**Change in volume per atom and distance to the site's neighbours across tantalum-doped crystals**

The table lists the change in volume per atom and distance to the site's neighbours of 10 tantalum-doped crystals. All values were calculated with PBE in the unnamed plane-wave code.

| crystal | crystal structure | defect | change in volume (%) | mean distance to neighbours (Å) |
|---|---|---|---|---|
| TiAl2 | Cmmm | Ta-doped, cell of 36 atoms | 0.11 | 2.847 |
| HfSi | Pnma | Ta-doped, cell of 32 atoms | -0.79 | 2.726 |
| HfTi3Si3Ge | Pm | Ta-doped, cell of 32 atoms | 0.05 | 2.712 |
| HfV2 | cubic Laves | Ta-doped, cell of 24 atoms | 1.62 | 2.696 |
| NbAu3Se3S | R3m | Ta-doped, cell of 32 atoms | 0.27 | 2.474 |
| Nb5C2N3 | Cm | Ta-doped, cell of 30 atoms | -0.01 | 2.239 |
| NbMoN2 | Pmm2 | Ta-doped, cell of 32 atoms | 0.02 | 2.199 |
| Zr3TiN2 | Amm2 | Ta-doped, cell of 24 atoms | -1.23 | 2.186 |
| ReMoO6 | P4/nmm | Ta-doped, cell of 32 atoms | 3.30 | 2.018 |
| Ba2ZrTiO6 | Amm2 | Ta-doped, cell of 40 atoms | -0.42 | 2.003 |

By change in volume per atom, Ta-doped ReMoO6 comes out on top with 3.30 % and Ta-doped Zr3TiN2 at the bottom with -1.23 %. In this set, the change in volume per atom and the distance to the site's neighbours seem to vary independently of each other. The mean change in volume per atom is -0.37 % among the 4 crystals that contain titanium and 0.73 % among the others.